### A table of formation energy and volume per atom for crystals that contain selenium

Below are 11 crystals that contain selenium with their formation energy and volume per atom, calculated with rev-vdW-DF2 using VASP 6.6.1. No calculation was needed for the mean atomic mass. It is fixed by each formula.

\begin{tabular}{lrrrr}
\hline
crystal & structure & formation energy (eV/atom) & mean atomic mass (u) & volume per atom (Å³) \\
\hline
SnPb4Te4Se & P4mm & -0.212 & 153.7 & 30.83 \\
Bi2Sb2Te5Se & C2/m & -0.200 & 137.8 & 32.91 \\
Sb4Te5Se & Cm & -0.108 & 120.4 & 31.58 \\
TaMoTe2Se2 & P3m1 & -0.488 & 115.0 & 23.74 \\
Cd2TeSe & C2/m & -0.283 & 107.8 & 27.81 \\
Ta2WMoSe8 & Imm2 & -0.702 & 106.1 & 21.32 \\
Cd4Se3S & Pmm2 & -0.408 & 89.8 & 24.39 \\
WMo3Se7S & P3m1 & -0.690 & 88.0 & 20.18 \\
Ga2TeSe2 & R3m & -0.330 & 85.0 & 23.74 \\
NbSn3Se3S5 & P3m1 & -0.375 & 70.5 & 22.56 \\
Ti4SeS7 & P3m1 & -1.426 & 41.2 & 19.48 \\
\hline
\end{tabular}

There is a clear tendency here. Where the formation energy is higher, the volume per atom is usually larger too. Ga2TeSe2 and Cd4Se3S go against this. Ga2TeSe2 has the higher formation energy (-0.330 eV/atom against -0.408 eV/atom), yet its volume per atom is smaller (23.74 Å³ against 24.39 Å³). Averaged over the 6 crystals that contain tellurium, the formation energy is -0.270 eV/atom. For the others it is -0.720 eV/atom. Of all entries, Sb4Te5Se has the highest formation energy (-0.108 eV/atom) and Ti4SeS7 the lowest formation energy (-1.426 eV/atom).